# Table of lattice parameter a, minimum direct gap and lattice parameter b for crystals of space group Pnma

For 6 crystals of space group Pnma we computed the lattice parameter a, minimum direct gap and lattice parameter b with LAK in VASP 6.6.1, and the results are collected in the table.

| crystal | a (Å) | minimum direct gap (eV) | b (Å) |
|---|---|---|---|
| Li2HIO | 10.24 | 4.9 | 5.572 |
| CsPbBr3 | 9.82 | 3.5 | 4.662 |
| CsSrBr3 | 9.81 | 5.1 | 4.685 |
| CsSnBr3 | 9.72 | 3.1 | 4.592 |
| Li2HClO | 9.60 | 5.6 | 5.401 |
| CsBaBr3 | 8.70 | 4.9 | 5.046 |

The minimum direct gap and the lattice parameter b broadly move together here. Where the minimum direct gap is larger, the lattice parameter b is mostly larger too. An example that breaks the trend is CsSrBr3, which has a larger minimum direct gap than Li2HIO (5.1 eV and 4.9 eV) but a lattice parameter b that is smaller (4.685 Å and 5.572 Å). Sorted from the largest minimum direct gap to the smallest minimum direct gap, the list starts with Li2HClO at 5.6 eV and ends with CsSnBr3 at 3.1 eV.